Computed electron affinity and minimum direct gap of selected films with (110) faces that contain oxygen

Using PBE0@PBE in GPAW, I worked out the electron affinity and minimum direct gap for 16 films with (110) faces that contain oxygen, and these calculated values make up the table below. All structures had first been relaxed with PBE, and these relaxed structures were then used for the calculations.

```
crystal	crystal structure	film	electron affinity (eV)	minimum direct gap (eV)
NbBO4(110)	I4_1/amd	4.4 Å	4.26	5.24
CaO(110)	rock salt	10.2 Å	0.96	4.34
ZrSiO4(110)	I4_1/amd	7.1 Å	2.55	6.88
SnSiO4(110)	C222_1	15.8 Å	5.01	5.22
Mg2SO(110)	P4/mmm	14.6 Å	2.04	5.19
SiO2(110)	I-42d	12.5 Å	3.63	6.37
LaNO4(110)	I4_1/amd	5.0 Å	2.22	5.65
MgZnO2(110)	P4/mmm	10.7 Å	2.76	4.76
Al2O3(110)	C2/m	5.7 Å	2.50	6.46
ZnO(110)	zinc blende	8.2 Å	4.32	3.56
TaAlO4(110)	C2/m	10.9 Å	2.24	6.49
Na2HgO2(110)	I4/mmm	4.9 Å	2.12	4.38
Y2Si2O7(110)	C2/m	5.4 Å	1.70	6.15
SiGeO4(110)	C222_1	15.2 Å	3.45	6.65
HfSiO4(110)	I4_1/amd	11.7 Å	2.53	7.04
Cd2As2O7(110)	C2/m	5.6 Å	4.77	4.60
```

For these crystals, the minimum direct gap and the electron affinity seem to vary independently of each other. The electron affinity ranges from 0.96 eV for CaO(110) up to 5.01 eV for SnSiO4(110). Although the minimum direct gap of SnSiO4(110) (5.22 eV) is very close to that of Mg2SO(110) (5.19 eV), the electron affinity is quite different: 5.01 eV against 2.04 eV.